The table lists the elastic constant C33 and bulk modulus of 17 crystals of space group P3m1 that contain arsenic, calculated with SevenNet-l3i5 in SevenNet.

\begin{tabular}{lrr}
\hline
crystal & C33 (GPa) & bulk modulus (GPa) \\
\hline
In3SbAsP & 80.67 & 42.29 \\
In4AsP3 & 100.52 & 55.04 \\
AlGaInAs3 & 102.21 & 56.51 \\
Ga3SbAs2 & 91.17 & 52.41 \\
Al2InAs3 & 106.00 & 59.37 \\
Al3SbAsP & 104.59 & 60.24 \\
Al2Ga4As3N3 & 145.12 & 73.34 \\
Ga2InAs2N & 149.84 & 63.19 \\
Al6As5P & 126.93 & 68.49 \\
AlGaSbAs & 101.39 & 53.60 \\
ZnHgAsBr & 12.76 & 16.07 \\
Al2InSb2As & 84.19 & 49.55 \\
GaInSbAs & 74.57 & 42.14 \\
Al2In4As3N3 & 150.69 & 76.02 \\
Al5GaAs5P & 149.23 & 80.48 \\
SrAl2GaAs & 73.67 & 49.48 \\
Ga3SbAsP & 102.28 & 60.07 \\
\hline
\end{tabular}

Crystals with a higher bulk modulus mostly have a higher elastic constant C33 as well. One exception is Al2Ga4As3N3 compared with Ga2InAs2N: a higher bulk modulus (73.34 GPa against 63.19 GPa), but a lower elastic constant C33 (145.12 GPa against 149.84 GPa). With one element replaced by the next in its group, the bulk modulus goes down each time: Al3SbAsP 60.24 GPa, Ga3SbAsP 60.07 GPa, In3SbAsP 42.29 GPa.